Calculations with MACE-MPA-0 in MACE provided the Young's modulus and maximum zone-centre phonon frequency without LO shift of 10 crystals that contain lithium, which are listed in the table below.

| crystal | Young's modulus (GPa) | max. phonon at Γ, no LO shift (cm⁻¹) |
|---|---|---|
| LiTi2BiO6 (P4/mmm) | 194 | 785 |
| Li2TaBiN4 (C2/m) | 140 | 594 |
| LiNi3Cu3Ge (Amm2) | 114 | 417 |
| LiTbSn (half-Heusler) | 77 | 372 |
| LiPO2 (R-3m) | 63 | 496 |
| LiAg2 (P-62m) | 59 | 311 |
| Li2Ga2CdSn (R3m) | 44 | 260 |
| LiInS2 (P3m1) | 39 | 384 |
| Li4GaIn2As (R-3m) | 32 | 320 |
| Na3LiCl4 (P-43m) | 11 | 273 |

The highest maximum zone-centre phonon frequency without LO shift in the table belongs to LiTi2BiO6 (785 cm⁻¹), the lowest to Li2Ga2CdSn (260 cm⁻¹). Crystals with a higher Young's modulus tend to have a higher maximum zone-centre phonon frequency without LO shift as well. The comparison of LiAg2 with LiInS2 departs from the trend: the Young's modulus is 59 GPa for LiAg2 and 39 GPa for LiInS2, but the maximum zone-centre phonon frequency without LO shift is 311 cm⁻¹ and 384 cm⁻¹, so LiAg2 has the lower value. Another counterexample is given by Li2Ga2CdSn and Li4GaIn2As. With 44 GPa, the Young's modulus of Li2Ga2CdSn is higher than the 32 GPa of Li4GaIn2As, whereas the maximum zone-centre phonon frequency without LO shift of Li2Ga2CdSn, 260 cm⁻¹, is lower than that of Li4GaIn2As, 320 cm⁻¹. Calculations such as these cannot establish that every crystal here can be made, and some of the crystals exist only on paper.